The table lists lattice parameter a, density and band gap for 14 crystals of space group I-4m2 that contain phosphorus, calculated with WC in GPAW. Unlike the other columns, mean atomic mass is fixed by the formula.

| crystal | a (Å) | mean atomic mass (u) | density (g/cm³) | band gap (eV) |
|---|---|---|---|---|
| AlGa2P3 | 3.88 | 43 | 3.5 | 1.5 |
| Al3AsP2 | 3.92 | 36 | 2.8 | 1.4 |
| Al3SbP2 | 4.03 | 44 | 3.2 | 0.9 |
| Al3P2N | 3.64 | 26 | 2.6 | 0.8 |
| Al3Sb2P | 4.19 | 59 | 3.8 | 0.8 |
| Ga3As2P | 3.98 | 65 | 4.9 | 0.7 |
| SrLiGaP2 | 3.91 | 45 | 3.9 | 0.7 |
| Al2BAsP2 | 3.64 | 34 | 3.1 | 0.6 |
| AlB2AsP2 | 3.44 | 31 | 3.4 | 0.5 |
| Ga2BAsP2 | 3.66 | 48 | 4.4 | 0.3 |
| AlIn2Sb2P | 4.36 | 89 | 5.0 | 0.2 |
| In3AsP2 | 4.20 | 80 | 5.1 | 0.2 |
| In2BAsP2 | 3.79 | 63 | 5.0 | 0.0 |
| In3Sb2P | 4.45 | 103 | 5.5 | 0.0 |

In most pairs of crystals, the one with the higher mean atomic mass also has the larger lattice parameter a. An exception: Ga2BAsP2 has a higher mean atomic mass than Al3AsP2 (48 u, 36 u), while its lattice parameter a of 3.66 Å is smaller than the 3.92 Å of Al3AsP2. Down the group, lattice parameter a rises at each step: Al2BAsP2 3.64 Å, Ga2BAsP2 3.66 Å, In2BAsP2 3.79 Å.